Films with (001) faces that contain nitrogen: band gap, ionisation energy and electron affinity

Listed here are 8 films with (001) faces that contain nitrogen together with their band gap, ionisation energy and electron affinity, each obtained from an r2SCAN calculation in VASP. The calculations start from structures that had been relaxed beforehand with PBEsol.

| crystal | crystal structure | film | band gap (eV) | ionisation energy (eV) | electron affinity (eV) |
|---|---|---|---|---|---|
| AlNO4(001) | P2_1 | 7.9 Å | 2.102 | 8.592 | 6.49 |
| SiGeN2O(001) | P2_1 | 9.6 Å | 3.185 | 6.746 | 3.56 |
| TiMoN2O2(001) | C2/m | 18.9 Å | 1.594 | 6.613 | 5.02 |
| AlN(001) | rock salt | 6.1 Å | 3.703 | 5.030 | 1.33 |
| Ta3N5(001) | – | 10 Å, Ta at the surface | 1.529 | 4.842 | 3.31 |
| GaN(001) | rock salt | 8.4 Å | 0.748 | 4.787 | 4.04 |
| Sc2InN3(001) | – | 10 Å, Sc at the surface | 0.960 | 3.815 | 2.85 |
| ScN(001) | rock salt | 18.0 Å | 0.219 | 3.698 | 3.48 |

The band gap is largest for AlN(001) and smallest for ScN(001), with values of 3.703 eV and 0.219 eV. In general, the band gap tends to be larger where the ionisation energy is higher, though not in every case. Not every pair follows the pattern. For AlNO4(001) and AlN(001), the ionisation energies are 8.592 eV and 5.030 eV, so AlNO4(001) has the higher ionisation energy, yet the band gaps are 2.102 eV and 3.703 eV, and the band gap of AlNO4(001) is the smaller one.